Here are 10 films that contain iron, each with its net spin moment per atom, surface energy and work function. None of these numbers is measured. They come from PBE calculations that I ran in GPAW.

\begin{tabular}{lrrrrr}
\hline
crystal & crystal structure & film & net moment per atom (μB) & surface energy (J/m²) & work function (eV) \\
\hline
Fe3Pd(010) & Cmmm & 6.3 Å & 2.17 & 1.8 & 4.811 \\
Fe3Co2Ni(010) & Cmmm & 11.7 Å & 2.08 & 2.3 & 4.732 \\
FeCo3(110) & P4/mmm & 7.1 Å & 1.99 & 2.5 & 4.551 \\
MnFeNi2(110) & Pmmm & 8.3 Å & 1.97 & 1.9 & 4.647 \\
Fe2CoNiB2(110) & Fmm2 & 5.4 Å & 0.98 & 2.4 & 4.463 \\
NbFe6Ge6(10-11) & P6/mmm & 7.7 Å & 0.96 & 1.4 & 4.521 \\
FeCoB2(010) & Pmc2\_1 & 3.9 Å & 0.79 & 2.8 & 4.578 \\
MnFeGe4(100) & I422 & 11.9 Å & 0.56 & 1.4 & 4.480 \\
Sr2FeO4(001) & I4/mmm & 12.4 Å & 0.48 & 0.5 & 2.437 \\
TiFe2Mo(110) & P4/mmm & 4.2 Å & 0.14 & 2.2 & 4.375 \\
\hline
\end{tabular}

If I sort the table by net spin moment per atom, Fe3Pd(010) comes out on top at 2.17 μB and TiFe2Mo(110) at the bottom at 0.14 μB. I see a general tendency for the work function to be larger when the net spin moment per atom is larger. It is a tendency, not a law.

The rule does not hold for Fe2CoNiB2(110) compared with FeCoB2(010). Its net spin moment per atom is larger (0.98 μB versus 0.79 μB), but its work function is smaller (4.463 eV versus 4.578 eV). Averaging the net spin moment per atom gives 1.68 μB for the 3 crystals that contain nickel and 1.01 μB for all the others.